The table gives calculated linear thermal expansion coefficient at 300 K and shear modulus for 14 crystals that contain scandium. The calculations were done in Quantum ESPRESSO 7.5 at the PBEsol level. The mean atomic mass column is simply worked out from each formula.

```
crystal,structure,linear thermal expansion at 300 K (×10⁻⁶/K),mean atomic mass (u),shear modulus (GPa)
Sc2CuRu,P4/mmm,10,64,57
ScZr3Ru4,Im-3m,7,90,88
Sc3GaO,Pm-3m,10,44,75
Na3ScIn2S6,C2/m,18,45,31
ScGa3,Cu3Au type,18,64,44
ScZrRu2,P4/mmm,7,85,81
Sc2ZnCd,Heusler,12,67,40
ScHf3N4,Pm-3m,6,80,183
ScGaN2,P3m1,3,36,58
Sc6In2CN,Fm-3m,8,53,89
Sc3InN4,I4/mmm,9,38,139
ScAuSn,half-Heusler,10,120,50
Sc2NiPd,Heusler,12,64,45
Sc3InN,Pm-3m,8,53,90
```

The shear modulus ranges from 31 GPa for Na3ScIn2S6 up to 183 GPa for ScHf3N4. When we compare the shear modulus with the linear thermal expansion coefficient at 300 K, we see that a higher shear modulus usually comes with a smaller linear thermal expansion coefficient at 300 K. Sc3InN4 and ScGaN2 depart from this pattern. The shear modulus is higher for Sc3InN4 (139 GPa) than for ScGaN2 (58 GPa), yet the linear thermal expansion coefficient at 300 K of Sc3InN4, at 9 ×10⁻⁶/K, is larger than the 3 ×10⁻⁶/K found for ScGaN2. We split the table into the 5 crystals that contain nitrogen and the others. The mean shear modulus is 112 GPa for the first group and 57 GPa for the second.